For 12 crystals of the CsCl type, the table gives the Grüneisen parameter and lattice parameter a. The values come from calculations with PET-OMAD-S, carried out in UPET 0.3.1.

<table>
<tr><th>crystal</th><th>Grüneisen parameter at 300 K</th><th>a (Å)</th></tr>
<tr><td>BaHg</td><td>1.63</td><td>4.096</td></tr>
<tr><td>SrCd</td><td>1.48</td><td>3.967</td></tr>
<tr><td>CaCd</td><td>1.45</td><td>3.767</td></tr>
<tr><td>LiMg</td><td>1.29</td><td>3.408</td></tr>
<tr><td>YRh</td><td>1.70</td><td>3.380</td></tr>
<tr><td>TaNb</td><td>1.78</td><td>3.278</td></tr>
<tr><td>ZrOs</td><td>1.72</td><td>3.248</td></tr>
<tr><td>AlRh</td><td>1.92</td><td>2.970</td></tr>
<tr><td>CuPd</td><td>2.35</td><td>2.961</td></tr>
<tr><td>LiPd</td><td>1.75</td><td>2.939</td></tr>
<tr><td>RuSi</td><td>2.42</td><td>2.909</td></tr>
<tr><td>BePd</td><td>1.91</td><td>2.798</td></tr>
</table>

Crystals with a larger lattice parameter a tend to have a smaller Grüneisen parameter. The tendency does not hold for BaHg and LiMg. Although the lattice parameter a is larger for BaHg, at 4.096 Å compared with 3.408 Å, its Grüneisen parameter of 1.63 is larger than the 1.29 of LiMg.